# Band gaps of crystals that contain lanthanum

Below are 8 crystals that contain lanthanum. The band gaps shown for them are rSCAN results from Quantum ESPRESSO. One point on the geometry. The structures come from an earlier relaxation with r2SCAN. The mean atomic mass is given by the composition. The calculations do not produce it.

| crystal | structure | band gap (eV) | mean atomic mass (u) |
|---|---|---|---|
| LaYN2 | P4/mmm | 0.0 | 64.0 |
| LaCu2 | P6/mmm | 0.0 | 88.7 |
| LaN | rock salt | 0.2 | 76.5 |
| LaY2TaO7 | Cmcm | 3.8 | 55.4 |
| La2ScAlO6 | I4/m | 3.9 | 44.6 |
| LaAlO3 | I4/mcm | 4.0 | 42.8 |
| LaScAl2O6 | Imm2 | 4.3 | 33.4 |
| LaCl3 | P6_3/m | 5.0 | 61.3 |

4 of the crystals contain oxygen. Their average band gap comes to 4.0 eV. The other crystals average 1.3 eV. Put the band gap next to the mean atomic mass. Where the band gap is larger, the mean atomic mass is mostly lower. Compare LaCl3 with La2ScAlO6. The band gap is 5.0 eV for LaCl3 and 3.9 eV for La2ScAlO6. The mean atomic mass is 61.3 u for LaCl3 and 44.6 u for La2ScAlO6. So here the trend breaks, since the mean atomic mass of LaCl3 is higher.